For 11 crystals of space group R-3m that contain oxygen, the transverse speed of sound, longitudinal speed of sound, shear modulus and minimum optical phonon frequency were calculated with rigid-ion Morse, using LAMMPS, and are collected in the following table.

| crystal | transverse speed of sound (km/s) | longitudinal speed of sound (km/s) | shear modulus (GPa) | min. optical phonon at Γ (cm⁻¹) |
|---|---|---|---|---|
| Zr4GeO10 | 4.7 | 8.77 | 137.0 | −164.59 |
| Co2Ni3O5 | 4.0 | 6.95 | 106.7 | 98.53 |
| Mg3ZnO4 | 4.8 | 8.36 | 103.6 | 131.73 |
| Mg3ZnSi2O8 | 5.0 | 8.96 | 100.5 | 169.50 |
| CaZn3O4 | 3.8 | 6.73 | 87.4 | 103.67 |
| Mg3ZnGe2O8 | 4.3 | 7.80 | 86.4 | 165.64 |
| Mn3Co2O5 | 3.7 | 6.53 | 81.4 | 88.01 |
| BaGeO3 | 3.3 | 5.87 | 69.3 | 86.34 |
| SrCaO2 | 3.5 | 6.14 | 52.0 | 162.26 |
| LiScO2 | 3.9 | 7.51 | 51.8 | −98.02 |
| Mg3ZnSn2O8 | 3.1 | 6.45 | 49.2 | 137.37 |

The transverse speed of sound ranges from 3.1 km/s for Mg3ZnSn2O8 to 5.0 km/s for Mg3ZnSi2O8. The transverse speed of sound and the longitudinal speed of sound broadly rise together: the crystals with a higher transverse speed of sound mostly have a higher longitudinal speed of sound.

This does not hold for Co2Ni3O5 and LiScO2. The transverse speed of sound of Co2Ni3O5 is higher (4.0 km/s against 3.9 km/s), but its longitudinal speed of sound is lower, at 6.95 km/s against 7.51 km/s. When one element is exchanged for heavier members of the same group, as in Mg3ZnSi2O8 5.0 km/s, Mg3ZnGe2O8 4.3 km/s, Mg3ZnSn2O8 3.1 km/s, the transverse speed of sound falls at each step.

Where a phonon frequency is listed as negative in the table, an imaginary frequency is meant. The structure in question is therefore not stable in this form.